## The elastic constant C33, elastic constant C12 and density of crystals of space group P312, as calculated

The table lists elastic constant C33, elastic constant C12 and density for 11 crystals of space group P312. I calculated every value with SevenNet-0, running SevenNet 0.13.0.

| crystal | C33 (GPa) | C12 (GPa) | density (g/cm³) |
|---|---|---|---|
| SrGeTeSe6 | 32.50 | 42.2 | 4.7 |
| KAuSeO6 | 47.29 | 89.9 | 4.8 |
| MoSnPbO6 | 70.67 | 94.9 | 6.3 |
| SrMoSnO6 | 76.41 | 93.4 | 4.9 |
| BaTaSbO6 | 84.41 | 88.1 | 6.1 |
| SrMnTeO6 | 99.42 | 79.4 | 4.8 |
| InAg5AsO6 | 196.55 | 91.9 | 7.6 |
| V6CN2 | 317.23 | 181.8 | 6.0 |
| ScInCu2O4 | 325.42 | 80.9 | 5.3 |
| Nb6CN2 | 368.05 | 216.9 | 7.9 |
| ScAlCu2O4 | 432.38 | 66.7 | 4.7 |

Although SrMoSnO6 and InAg5AsO6 are nearly matched in elastic constant C12 (93.4 GPa and 91.9 GPa), their density is quite different, 4.9 g/cm³ for SrMoSnO6 and 7.6 g/cm³ for InAg5AsO6. Crystals with a higher elastic constant C12 mostly have a higher density as well, though not in every case. Against this, SrMoSnO6 has a higher elastic constant C12 than BaTaSbO6 (93.4 GPa against 88.1 GPa), while its density is lower: 4.9 g/cm³ against 6.1 g/cm³. On average, the density is 4.8 g/cm³ for the 3 crystals that contain strontium and 6.1 g/cm³ for the others.